This entry gives the calculated minimum direct gap, electron affinity and ionisation energy for 9 single layers, obtained with HSEsol in VASP 6.6.1. The crystal structures come from an earlier relaxation with a different method, LDA.

| crystal | minimum direct gap (eV) | electron affinity (eV) | ionisation energy (eV) |
|---|---|---|---|
| GeS | 1.075 | 4.26 | 5.231 |
| Ge2SeS | 1.517 | 3.09 | 4.600 |
| Sn2SeS | 1.536 | 3.11 | 4.612 |
| ZrSnS4 | 1.791 | 6.12 | 7.132 |
| Pb2SeS | 1.814 | 2.85 | 4.666 |
| HfSnS4 | 1.900 | 6.10 | 7.141 |
| WMoSe4 | 2.128 | 3.57 | 5.672 |
| BiSBr | 2.321 | 4.98 | 7.108 |
| Cd2SeS | 2.449 | 4.40 | 5.574 |

No crystal here exceeds HfSnS4 in ionisation energy (7.141 eV), and none falls below Ge2SeS (4.600 eV). A higher ionisation energy generally goes along with a larger electron affinity in this table, although the trend is not strict. Pb2SeS runs against this trend. Its ionisation energy is higher than that of Ge2SeS (4.666 eV against 4.600 eV), yet its electron affinity is smaller (2.85 eV against 3.09 eV). Among the crystals that contain selenium, 5 in number, the ionisation energy averages 5.025 eV. Among the rest it averages 6.653 eV.